For 13 crystals of space group P-3m1, the lattice parameter a and Fermi velocity were calculated with AM05 using SIESTA, and the results are collected in the following table.

```
crystal,a (Å),mean Fermi velocity (×10⁵ m/s)
AgAu3,2.868,13.1
Al3Ag,2.846,10.7
In3Ag,3.270,10.5
AgSn3,3.290,9.7
Cu2Pt,2.656,8.4
NiCuSb2,4.064,7.3
TaMoN2,2.864,6.3
NbMoN2,2.867,6.2
CrMoN2,2.764,4.6
NiRu2,2.625,3.6
Pd2Pt,2.735,3.1
Ni2Pt,2.620,2.8
Fe2Pt,2.650,2.7
```

The values of Fermi velocity span the interval between Fe2Pt, at 2.7 ×10⁵ m/s, and AgAu3, at 13.1 ×10⁵ m/s. The lattice parameter a and the Fermi velocity tend to rise together: most crystals with a larger lattice parameter a also have a higher Fermi velocity. Not every pair follows this rule. With 4.064 Å against 2.846 Å, NiCuSb2 has a larger lattice parameter a than Al3Ag, but its Fermi velocity is lower: 7.3 ×10⁵ m/s compared with 10.7 ×10⁵ m/s. NbMoN2 also departs from the tendency. Its lattice parameter a of 2.867 Å is larger than the 2.656 Å of Cu2Pt, yet its Fermi velocity, 6.2 ×10⁵ m/s, is lower than that of Cu2Pt, which is 8.4 ×10⁵ m/s.